Films with (11-20) faces: electron affinity, ionisation energy and minimum direct gap

Listed here are 11 films with (11-20) faces together with their electron affinity, ionisation energy and minimum direct gap, each calculated with WC in GPAW 26.7.0. Prior to these calculations, all structures had been relaxed using PBEsol.

| crystal | crystal structure | film | electron affinity (eV) | ionisation energy (eV) | minimum direct gap (eV) |
|---|---|---|---|---|---|
| KBrO3(11-20) | R3m | 8.9 Å | 2.442 | 6.6 | 4.2 |
| Mg3HgTe2S2(11-20) | P3m1 | 4.3 Å | 3.171 | 5.9 | 2.8 |
| LiGaO2(11-20) | R-3m | 8.7 Å | 3.365 | 6.0 | 2.7 |
| Ca6Pb4S5F10(11-20) | – | 10 Å, Pb at the surface | 2.736 | 5.0 | 2.3 |
| MgCdSe2(11-20) | R3m | 8.5 Å | 4.064 | 6.0 | 2.0 |
| LiCuBrCl(11-20) | P3m1 | 9.7 Å | 2.660 | 4.6 | 1.9 |
| AlGaPN(11-20) | P3m1 | 5.2 Å | 4.068 | 5.4 | 1.6 |
| Al2SbP(11-20) | R3m | 8.2 Å | 4.162 | 5.0 | 1.2 |
| Al2GaP3(11-20) | P3m1 | 9.7 Å | 4.698 | 5.6 | 1.1 |
| B2CS(11-20) | R3m | 8.7 Å | 4.195 | 4.7 | 0.9 |
| Cd2AsCl(11-20) | P3m1 | 8.9 Å | 4.487 | 5.2 | 0.7 |

The electron affinity ranges from 2.442 eV for KBrO3(11-20) to 4.698 eV for Al2GaP3(11-20). A larger minimum direct gap generally goes together with a smaller electron affinity in this table. LiGaO2(11-20) and LiCuBrCl(11-20) run against this tendency. LiGaO2(11-20) has the larger minimum direct gap of the two (2.7 eV against 1.9 eV), yet its electron affinity is larger (3.365 eV against 2.660 eV).